The following table summarises the Fermi velocity and density of states near the Fermi level of 8 crystals with the hcp structure, each calculated with PBE as implemented in GPAW. The crystal structures used here had been relaxed beforehand with PBEsol.

| crystal | mean Fermi velocity (×10⁵ m/s) | DOS within 0.2 eV of the Fermi level (states/eV per atom) |
|---|---|---|
| Cu | 9.8 | 0.321 |
| Ru | 6.5 | 0.807 |
| Ta | 4.8 | 1.251 |
| Hf | 4.1 | 0.772 |
| Lu | 3.1 | 1.627 |
| Ti | 2.8 | 1.044 |
| Y | 2.6 | 1.943 |
| Sr | 2.6 | 1.346 |

In most cases, a higher density of states near the Fermi level goes together with a lower Fermi velocity. The trend does not hold for Ru and Hf. Although Ru has the higher density of states near the Fermi level of the two (0.807 states/eV per atom against 0.772 states/eV per atom), its Fermi velocity is higher than that of Hf (6.5 ×10⁵ m/s against 4.1 ×10⁵ m/s). The density of states near the Fermi level is highest for Y (1.943 states/eV per atom) and lowest for Cu (0.321 states/eV per atom).